Crystals that contain tellurium: density of states near the Fermi level, density and mean nearest-neighbour distance

What follows is a table of density of states near the Fermi level, density and mean nearest-neighbour distance for 18 crystals that contain tellurium, computed with r2SCAN+rVV10 in VASP 6.6.1.

| crystal | DOS within 0.2 eV of the Fermi level (states/eV per atom) | density (g/cm³) | mean nearest-neighbour distance (Å) |
|---|---|---|---|
| HfTeO (P3m1) | 0.15 | 9.010 | 2.3794 |
| Nb2TeS3 (P3m1) | 0.95 | 5.311 | 2.5284 |
| HfMoTeS3 (P3m1) | 0.45 | 6.443 | 2.5348 |
| Re2TeSe3 (P3m1) | 0.98 | 9.287 | 2.5436 |
| ReWTe2S2 (P-6m2) | 0.28 | 8.739 | 2.5604 |
| TiTeSe (P3m1) | 0.36 | 5.648 | 2.6206 |
| HfMoTeSe3 (P3m1) | 0.28 | 7.396 | 2.6387 |
| Cu2Ag2TeSe (P4mm) | 0.07 | 8.172 | 2.6731 |
| HfTiTe2Se2 (P3m1) | 0.27 | 6.651 | 2.6812 |
| GeTe (P3m1) | 0.12 | 5.417 | 2.7502 |
| Sn2Te (Cmcm) | 0.10 | 5.575 | 2.8048 |
| Sn2TeSe3 (P3m1) | 0.50 | 6.155 | 2.8328 |
| TiSnTe4 (P-3m1) | 0.38 | 6.188 | 2.8629 |
| Ag2Te (Cmce) | 0.08 | 8.105 | 2.8677 |
| In2GeTe4 (R3m) | 0.21 | 6.444 | 2.8935 |
| HfTe2 (P6_3/mmc) | 0.17 | 7.750 | 2.9001 |
| ZrTe3 (P2_1/m) | 0.29 | 6.652 | 2.9038 |
| SnTeSe (P6_3mc) | 0.51 | 6.455 | 2.9182 |

- In this table, density and density of states near the Fermi level don't appear to be related in any clear way.
- Averaged over the 3 crystals that contain sulfur, the density of states near the Fermi level is 0.56 states/eV per atom, compared with 0.30 states/eV per atom for the rest.
- Similar density doesn't guarantee similar density of states near the Fermi level. For Nb2TeS3 and GeTe, the density is 5.311 g/cm³ and 5.417 g/cm³, while the density of states near the Fermi level is 0.95 states/eV per atom and 0.12 states/eV per atom.